Computed density and mean nearest-neighbour distance of crystals that contain niobium

In the following table you will find 13 crystals that contain niobium together with their density and mean nearest-neighbour distance. All of these numbers were calculated with PBEsol in GPAW.

| crystal | structure | density (g/cm³) | mean nearest-neighbour distance (Å) |
|---|---|---|---|
| Ta3NbC2 | C2/m | 13.36 | 2.1784 |
| TaNbMo4 | F-43m | 10.92 | 2.7544 |
| Nb2WCN2 | P3m1 | 10.77 | 2.1859 |
| TiNbAl3PtRu4 | Amm2 | 9.64 | 2.5560 |
| NbW3Si7Ge | Imm2 | 9.14 | 2.6176 |
| NbAl2Ru3 | Cmmm | 8.90 | 2.6122 |
| ZrNb2Ga9 | C2/m | 7.85 | 2.6775 |
| Nb4As3P | C2 | 7.79 | 2.5651 |
| ZrTi2NbGe4 | Pmmm | 7.15 | 2.6411 |
| NbAl4Ag2Mo | Pmm2 | 6.68 | 2.7435 |
| LaNbSe4 | P-4m2 | 6.07 | 2.7495 |
| TiNbN2 | P3m1 | 5.69 | 1.9595 |
| Nb2O2F3 | C2/c | 5.18 | 1.9977 |

In this table I see no clear relation between the density and the mean nearest-neighbour distance.